Calculated maximum shift of a host atom, density of states near the Fermi level and outward shift of the neighbours of point defects in crystals that contain germanium

The following table gives calculated values of the maximum shift of a host atom, density of states near the Fermi level and outward shift of the neighbours for 16 point defects in crystals that contain germanium. All calculations were carried out with PBE in the unnamed plane-wave code.

```
crystal      crystal structure                                                       defect  max. shift of a host atom (Å)  DOS within 0.4 eV of the Fermi level (states/eV per atom)  mean outward shift of neighbours (Å)
LaPd2Ge2                I4/mmm                          La-on-Pd antisite, cell of 25 atoms                          0.315                                                       0.48                                  0.30
Ge                         R-3                   Ge vacancy (site 1 of 2), cell of 31 atoms                          0.735                                                       0.25                                 -0.03
Ca3Al2Ge2                 Immm                   Ca vacancy (7-fold site), cell of 34 atoms                          0.429                                                       0.30                                 -0.05
SiGe2Pb                   P3m1  Si-on-Ge antisite (next to 1 Pb and 3 Si), cell of 32 atoms                          0.051                                                       0.17                                 -0.05
NiPd2IrGe2              P2_1/m            Ir-on-Pd antisite (7-fold site), cell of 24 atoms                          0.091                                                       0.47                                 -0.09
LaIrGe3                   I4mm                                 La vacancy, cell of 24 atoms                          0.110                                                       0.36                                 -0.04
ScFeGe                   P-62m         Ge vacancy (next to 3 Fe and 6 Sc), cell of 26 atoms                          0.193                                                       0.96                                  0.02
Ge2TeSe2S                    –                    Te-on-S antisite, sheet, cell of 36 atoms                          0.138                                                       0.41                                  0.11
Na2Au2GePb                  Cm                   Na vacancy (site 2 of 2), cell of 23 atoms                          0.150                                                       0.33                                 -0.02
VWSi2Ge2                  Amm2                           Si-on-W antisite, cell of 36 atoms                          0.059                                                       0.35                                  0.04
W2Si3Ge                   Amm2          W vacancy (next to 2 Ge and 8 Si), cell of 35 atoms                          0.169                                                       0.15                                 -0.05
SiGe4SnPb2                Amm2                                 Si vacancy, cell of 31 atoms                          1.052                                                       0.38                                 -0.61
Si5Ge3SnC3                  Cm                   C vacancy (next to 3 Si), cell of 23 atoms                          0.778                                                       0.17                                  0.54
Ta5Ge3                  I4/mcm                   Ta vacancy (4-fold site), cell of 31 atoms                          0.265                                                       0.39                                 -0.26
WMoSi2Ge2                   Cm    Si vacancy (next to 5 Ge, 3 Mo and 2 W), cell of 35 atoms                          0.207                                                       0.33                                 -0.03
Ni3PtSi2Ge2                 Pm            Si-on-Ni antisite (site 1 of 3), cell of 32 atoms                          0.237                                                       0.36                                  0.04
```

The outward shift of the neighbours ranged from -0.61 Å for the Si vacancy in SiGe4SnPb2 to 0.54 Å for the C vacancy in Si5Ge3SnC3. The outward shift of the neighbours and the density of states near the Fermi level did not show any clear connection here. Splitting the table into the 3 crystals that contain lead and the rest gave mean values of the outward shift of the neighbours of -0.23 Å and 0.04 Å, respectively.